For 12 crystals that contain nitrogen, maximum zone-centre phonon frequency without LO shift and minimum optical phonon frequency as calculated with PET-OMAD-S using UPET 0.3.1.

| crystal | max. phonon at Γ, no LO shift (cm⁻¹) | min. optical phonon at Γ (cm⁻¹) |
|---|---|---|
| Zr3N (R-3c) | 516.84 | 111 |
| VWN (P4/nmm) | 574.90 | 113 |
| ZrHf2TiN4 (Cm) | 580.83 | 129 |
| Al3AsN2 (I-4m2) | 599.23 | 142 |
| LaSc4InN6 (C2/m) | 603.55 | 78 |
| Ni2BrN (P-4m2) | 606.20 | 97 |
| ZrNb7N8 (Pmmm) | 613.32 | -266 |
| TiNbCN (P4/mmm) | 619.33 | 211 |
| ScAl2InN4 (Cm) | 698.85 | 122 |
| TaV5CN5 (P3m1) | 708.62 | 92 |
| AlIn2Sb2N (Imm2) | 775.79 | 19 |
| HfSi5N8 (F-43m) | 1059.15 | 189 |

Minimum optical phonon frequency shows no clear dependence on maximum zone-centre phonon frequency without LO shift among these crystals. The phonon frequencies include negative values. These mark imaginary modes, so the structure is not stable in this form.